**Table of calculated band gap, volume per atom and formation energy: crystals of space group P2/m that contain oxygen**

For 8 crystals of space group P2/m that contain oxygen, the band gap, volume per atom and formation energy were calculated with PBE using VASP, and the results are given in the table. It is generally found that PBE gives band gaps smaller than those measured.

\begin{tabular}{lrrr}
\hline
crystal & band gap (eV) & volume per atom (Å³) & formation energy (eV/atom) \\
\hline
Nb3VO8 & 0.000 & 11.62 & -2.5462 \\
HfW3O8 & 0.000 & 11.78 & -2.1544 \\
Ta2NbWO8 & 0.000 & 11.83 & -2.3773 \\
Ta3WO8 & 0.000 & 11.85 & -2.3858 \\
LiLaZrTiO6 & 1.933 & 12.66 & -3.0675 \\
NaLaZrTiO6 & 1.984 & 12.87 & -3.0926 \\
KLaZrTiO6 & 2.102 & 13.28 & -3.1002 \\
BaSrSb4O12 & 2.784 & 15.78 & -1.9134 \\
\hline
\end{tabular}

- In the sequence LiLaZrTiO6 1.933 eV, NaLaZrTiO6 1.984 eV, KLaZrTiO6 2.102 eV, only one element changes, moving down its group, and the band gap increases throughout.
- Crystals with a larger volume per atom tend to have a larger band gap as well.
- The 3 crystals that contain tungsten have a mean band gap of 0.000 eV, compared with 1.761 eV for the remaining crystals.